Crystals of the Cu3Au type: calculated lattice parameter a, Fermi velocity and maximum zone-centre phonon frequency without LO shift

The table gives the lattice parameter a, Fermi velocity and maximum zone-centre phonon frequency without LO shift of 15 crystals of the Cu3Au type, all of which I computed at the LDA level using SIESTA.

```
crystal   a (Å)  mean Fermi velocity (×10⁵ m/s)  max. phonon at Γ, no LO shift (cm⁻¹)
HfIr3    3.8925                           5.355                                   185
Ti3In    4.0709                           2.273                                   252
AuPt3    3.9258                           4.228                                   193
Al3Co    3.7233                           5.598                                   422
PtRh3    3.7920                           4.259                                   247
AuPd3    3.8822                           3.070                                   228
InCd3    4.3716                          14.949                                   143
NiCu3    3.4855                           4.519                                   294
Pd3Pt    3.8459                           2.875                                   235
Cu3Pd    3.6057                           6.652                                   269
VZn3     3.7005                           3.925                                   300
PdIr3    3.8176                           3.774                                   218
GaAu3    4.0422                           9.428                                   162
TaIr3    3.8560                           6.342                                   187
PdPt3    3.8775                           3.157                                   220
```

Across the table, the maximum zone-centre phonon frequency without LO shift and the lattice parameter a broadly move in opposite directions. An exception is found for Ti3In and TaIr3: the maximum zone-centre phonon frequency without LO shift of Ti3In is higher (252 cm⁻¹ against 187 cm⁻¹), yet its lattice parameter a is larger (4.0709 Å against 3.8560 Å). Of all entries, Al3Co has the highest maximum zone-centre phonon frequency without LO shift (422 cm⁻¹) and InCd3 the lowest (143 cm⁻¹).